I calculated the ionisation energy, band gap and electron affinity of 12 films with (110) faces with LDA in SIESTA, and the table below lists the results. All geometries come from an earlier relaxation with PBEsol.

\begin{tabular}{lrrrrr}
\hline
crystal & crystal structure & film & ionisation energy (eV) & band gap (eV) & electron affinity (eV) \\
\hline
C(110) & diamond & 3.8 Å, H-capped & 4.20 & 3.519 & 0.7 \\
NaSi2N3(110) & Cmc2\_1 & 4.8 Å & 4.33 & 3.007 & 1.3 \\
Mg2HgSi3N6(110) & – & 10 Å, Hg at the surface & 5.51 & 2.251 & 3.3 \\
Mg2Si3GeN6(110) & – & 10 Å, Ge at the surface & 5.67 & 2.085 & 3.6 \\
BeTe(110) & zinc blende & 11.9 Å & 5.49 & 1.720 & 3.8 \\
SiO2(110) & C222\_1 & 13.1 Å & 6.71 & 1.475 & 5.2 \\
Pb2SeS(110) & P4/mmm & 6.0 Å & 4.65 & 1.291 & 3.4 \\
ZnGeP2(110) & I-42d & 3.8 Å & 5.75 & 1.278 & 4.5 \\
In2AsP(110) & I-42d & 8.4 Å & 5.15 & 1.133 & 4.0 \\
HfTiSe4(110) & I4\_1/amd & 9.3 Å & 6.10 & 0.713 & 5.4 \\
InSb(110) & zinc blende & 11.5 Å & 4.62 & 0.597 & 4.0 \\
AgI(110) & rock salt & 6.3 Å & 5.06 & 0.262 & 4.8 \\
\hline
\end{tabular}

Of all rows, SiO2(110) shows the highest ionisation energy, at 6.71 eV. The lowest ionisation energy belongs to C(110), at 4.20 eV. Where the electron affinity is larger, the ionisation energy is usually higher too. The rule is not strict. InSb(110) and Mg2HgSi3N6(110) do not fit the trend: electron affinity 4.0 eV against 3.3 eV, yet ionisation energy 4.62 eV against 5.51 eV, so the ionisation energy of InSb(110) is lower.